# Computed work function and surface energy of films that contain antimony

We calculated work function and surface energy for 9 films that contain antimony with PBE in GPAW 26.7.0, and the results are collected in the table below.

```
crystal          crystal structure    film  work function (eV)  surface energy (J/m²)
Ge2BiSbTe5(010)                 Cm   9.2 Å                4.63                    0.2
GaInSb2(010)                    Cm  11.6 Å                4.32                    0.2
GaAlSb2(010)                    Cm  11.2 Å                4.29                    0.3
In2SbP(11-20)                 R-3m   4.0 Å                4.67                    0.4
TlSbTe2(11-20)                R-3m   6.7 Å                4.34                    0.4
Sn2SbCl(11-20)                R-3m   6.7 Å                4.25                    0.4
PdBiSb(110)                    P-1   9.4 Å                3.85                    0.5
TiSb2(101)                  I4/mcm   8.8 Å                4.14                    0.9
TaNbSb2(010)                  Imm2   5.6 Å                4.18                    1.6
```

In2SbP(11-20) comes out on top for work function with 4.67 eV, while PdBiSb(110) sits at the bottom with 3.85 eV. Sorting by work function mostly sorts by surface energy in reverse: crystals with a larger work function generally show a lower surface energy. In2SbP(11-20) goes against this: its work function is larger than that of GaInSb2(010) (4.67 eV against 4.32 eV), yet its surface energy is higher (0.4 J/m² against 0.2 J/m²).